### Calculated volume per atom and band gap of crystals of space group C2/c

The following table contains the calculated volume per atom and band gap for 10 crystals of space group C2/c. All values were obtained with HSE06 in the unnamed plane-wave code.

| crystal | volume per atom (Å³) | band gap (eV) |
|---|---|---|
| V2O5 | 10.221 | 2.78 |
| Sc2InN3 | 11.709 | 2.51 |
| YTaO4 | 12.217 | 5.74 |
| CaO2 | 12.389 | 5.48 |
| LaBiO4 | 14.711 | 2.67 |
| LaNbS4 | 23.394 | 1.16 |
| ScSbS2 | 23.665 | 0.00 |
| ScBiS2 | 24.616 | 0.00 |
| Ta2Se5 | 24.794 | 0.43 |
| BaTiS4 | 27.870 | 2.31 |

In most cases, a larger volume per atom was accompanied by a smaller band gap. Compared with ScSbS2, BaTiS4 had a larger volume per atom (27.870 Å³ against 23.665 Å³) but a larger band gap (2.31 eV against 0.00 eV), contrary to the trend. Another exception concerned YTaO4 and V2O5. The volume per atom of YTaO4, 12.217 Å³, was larger than the 10.221 Å³ of V2O5, whereas its band gap, 5.74 eV, was larger than the 2.78 eV found for V2O5. Averaged over the 4 crystals that contain sulfur, the volume per atom was 24.886 Å³, whereas the average over the rest was 14.340 Å³. The volume per atom ranged from 10.221 Å³ for V2O5 to 27.870 Å³ for BaTiS4.